## Maximum shift of a host atom, outward shift of the neighbours and maximum gap near the Fermi level of oxygen vacancies in crystals that contain oxygen

Table lists 14 oxygen vacancies in crystals that contain oxygen with maximum shift of a host atom, outward shift of the neighbours and maximum gap near the Fermi level, calculated with PBE in the unnamed code.

| crystal | crystal structure | defect | max. shift of a host atom (Å) | mean outward shift of neighbours (Å) | max. gap near the Fermi level (eV) |
|---|---|---|---|---|---|
| WO3 | P4/nmm | O vacancy (next to 1 W), cell of 31 atoms | 0.44 | 0.4 | 0.808 |
| ZrTiPb2O6 | P4mm | O vacancy (next to 1 Zr), cell of 29 atoms | 0.60 | 0.4 | 1.245 |
| Ti3GeO8 | P2/m | O vacancy (site 4 of 4), cell of 47 atoms | 0.27 | 0.3 | 1.854 |
| CsInWMoO8 | P3m1 | O vacancy (site 2 of 4), cell of 35 atoms | 0.26 | 0.3 | 2.860 |
| BiVO4 | Pbcn | O vacancy (2-fold site), cell of 47 atoms | 1.01 | 0.1 | 2.019 |
| TaCuO3 | Cmcm | O vacancy (2-fold site), cell of 29 atoms | 0.37 | 0.1 | 1.317 |
| Lu4NbAlO10 | Cc | O vacancy (site 5 of 10), cell of 31 atoms | 0.93 | 0.1 | 2.000 |
| Zn2Al3InO8 | Cm | O vacancy (site 2 of 8), cell of 27 atoms | 0.64 | 0.0 | 1.115 |
| YScTa2O8 | P2 | O vacancy (next to 1 Sc, 1 Ta and 1 Y), cell of 23 atoms | 0.11 | 0.0 | 2.927 |
| ScAlGa6O12 | P1 | O vacancy (site 11 of 12), cell of 39 atoms | 0.39 | 0.0 | 1.910 |
| Mg2Zn5O7 | R3m | O vacancy (site 6 of 7), cell of 41 atoms | 0.17 | -0.1 | 0.663 |
| ZrHfSi2O8 | I-4m2 | O vacancy (site 1 of 2), cell of 35 atoms | 0.22 | -0.2 | 2.837 |
| SiO2 | C222_1 | O vacancy (site 3 of 3), cell of 35 atoms | 0.70 | -0.3 | 5.369 |
| Si2GeO6 | C2 | O vacancy (site 3 of 3), cell of 53 atoms | 0.55 | -0.3 | 4.213 |

Of all entries, the O vacancy in BiVO4 has the largest maximum shift of a host atom and the O vacancy in YScTa2O8 the smallest (1.01 Å and 0.11 Å). The table gives no clear link between maximum shift of a host atom and outward shift of the neighbours.